# Crystals of four elements: calculated band gaps

Calculated values of the band gaps are presented for 9 crystals of four elements. The calculations were carried out with Elk 10.4.9 at the PBEsol level. The geometries used here were obtained from earlier relaxations with HSE06. Unlike the other columns, the mean atomic mass is determined by the formula and not by calculation.

```
crystal              band gap (eV)  mean atomic mass (u)
Ca2SiGeO6 (Fm-3m)            2.184                 27.69
AlCu2BS4 (I-4)               1.817                 36.64
CuBSeS (I2_12_12_1)          1.470                 46.35
GaBAsP (R3m)                 0.584                 46.61
Mg2SiPbP4 (I-4)              0.899                 50.97
SrGe2PbO6 (Fm-3m)            0.000                 53.61
Ga4Si2SeS (I-4)              1.073                 55.76
AlGaCu2Se4 (I-4)             0.458                 67.46
AlGaAu2Se4 (I-4)             0.000                100.82
```

The mean atomic mass and the band gap broadly move in opposite directions: where the former is higher, the latter is usually smaller. One exception is Ga4Si2SeS relative to GaBAsP. The mean atomic mass is 55.76 u for Ga4Si2SeS and 46.61 u for GaBAsP, but the band gap of Ga4Si2SeS, 1.073 eV, is larger than the 0.584 eV of GaBAsP. Among the 3 crystals that contain sulfur, the mean band gap is 1.453 eV. The remaining crystals have a mean of 0.688 eV. Despite an almost identical mean atomic mass, at 46.35 u for CuBSeS and 46.61 u for GaBAsP, the two crystals differ markedly in band gap: 1.470 eV against 0.584 eV.